Using SIESTA 5.4.2, the elastic constant C11, elastic constant C44 and mean nearest-neighbour distance were calculated at the vdW-DF-C09 level for 6 elemental crystals, and the values are summarised in the following table.

<table>
<tr><th>crystal</th><th>structure</th><th>C11 (GPa)</th><th>C44 (GPa)</th><th>mean nearest-neighbour distance (Å)</th></tr>
<tr><td>Al</td><td>fcc</td><td>115.70</td><td>37.7</td><td>2.8643</td></tr>
<tr><td>Ag</td><td>fcc</td><td>132.11</td><td>58.0</td><td>2.8746</td></tr>
<tr><td>Pd</td><td>fcc</td><td>242.72</td><td>81.3</td><td>2.7386</td></tr>
<tr><td>Co</td><td>fcc</td><td>339.25</td><td>175.7</td><td>2.4534</td></tr>
<tr><td>Rh</td><td>fcc</td><td>459.03</td><td>207.9</td><td>2.6794</td></tr>
<tr><td>Mo</td><td>bcc</td><td>504.59</td><td>111.7</td><td>2.7182</td></tr>
</table>

Crystals with a higher elastic constant C44 generally have a higher elastic constant C11 as well. This tendency is not without exceptions. Co has a higher elastic constant C44 than Mo (175.7 GPa against 111.7 GPa), yet its elastic constant C11 is lower (339.25 GPa against 504.59 GPa). At 504.59 GPa, the elastic constant C11 of Mo is the highest in the set. The lowest value, 115.70 GPa, belongs to Al.